### Lattice parameter a and band gap of crystals with the fluorite structure: calculated values

Below are 6 crystals with the fluorite structure. Their lattice parameter a and band gap were computed at the PW91 level with SIESTA.

<table>
<tr><th>crystal</th><th>a (Å)</th><th>band gap (eV)</th></tr>
<tr><td>SrI2</td><td>8.060</td><td>3.4</td></tr>
<tr><td>HfH2</td><td>4.727</td><td>0.0</td></tr>
<tr><td>SrCl2</td><td>7.044</td><td>5.3</td></tr>
<tr><td>SrBr2</td><td>7.451</td><td>4.3</td></tr>
<tr><td>SrF2</td><td>5.852</td><td>6.8</td></tr>
<tr><td>TiSi2</td><td>5.993</td><td>0.0</td></tr>
</table>

We look for a trend between the lattice parameter a and the band gap. This table shows none. Look at SrF2 6.8 eV, SrCl2 5.3 eV, SrBr2 4.3 eV, SrI2 3.4 eV. The crystals differ only in one element, which descends its group. The band gap decreases throughout.